**Lattice parameter a, shear modulus and bulk modulus of crystals of space group Im-3m that contain copper**

This table gives lattice parameter a, shear modulus and bulk modulus for 6 crystals of space group Im-3m that contain copper. They were computed in MACE 0.3.16 at the MACE-MPA-0 level.

| crystal | a (Å) | shear modulus (GPa) | bulk modulus (GPa) |
|---|---|---|---|
| Ti3AlCu4 | 6.109 | 24.4 | 114.97 |
| Ca3Cu8 | 9.133 | 30.9 | 61.75 |
| Al4NiCu3 | 5.889 | 35.1 | 137.74 |
| V7Cu | 5.936 | 50.3 | 165.41 |
| Al4Ni3Cu | 5.807 | 63.9 | 163.32 |
| Sc4Al3Cu | 6.715 | 52.4 | 80.68 |

At 9.133 Å, the lattice parameter a of Ca3Cu8 is the largest in the table. The smallest is that of Al4Ni3Cu, at 5.807 Å. Crystals with a larger lattice parameter a mostly have a lower bulk modulus. V7Cu departs from this pattern relative to Al4NiCu3. Its lattice parameter a is larger, 5.936 Å against 5.889 Å, while its bulk modulus is higher, 165.41 GPa against 137.74 GPa.